### Crystals of space group Imm2 that contain oxygen: density, minimum direct gap and volume per atom

For this report I calculated the density, minimum direct gap and volume per atom of 12 crystals of space group Imm2 that contain oxygen, using PBEsol in VASP, and the results are gathered in the table below. The mean atomic mass in the table is not a calculated result, as it follows directly from the chemical formula.

```
crystal     density (g/cm³)  minimum direct gap (eV)  volume per atom (Å³)  mean atomic mass (u)
BaSrCdO3              6.107                      0.8                  17.5                  64.2
Mg2Sn3O5              4.962                      1.8                  16.2                  48.5
Zn2CdSnO4             5.556                      1.1                  15.9                  53.2
ZrTiSnPbO6            6.972                      2.1                  13.4                  56.1
HfTiPb2O6             9.331                      2.7                  13.1                  73.7
BaTi2PbO6             7.060                      2.3                  12.6                  53.6
Zn3CdO4               6.259                      0.4                  12.4                  46.6
MgSc2SnO6             4.592                      1.5                  11.9                  32.9
SrCaTi2O6             4.622                      2.3                  11.5                  31.9
NbVIr2O8              8.458                      0.3                  10.7                  54.7
ZrHfSiGeO8            6.507                      1.4                  10.6                  41.5
LuYAl2O6              6.870                      4.5                  10.0                  41.4
```

LuYAl2O6 comes out with the largest minimum direct gap in the table, 4.5 eV, whilst NbVIr2O8 has the smallest minimum direct gap, 0.3 eV. No clear trend links the minimum direct gap to the density in this set of results.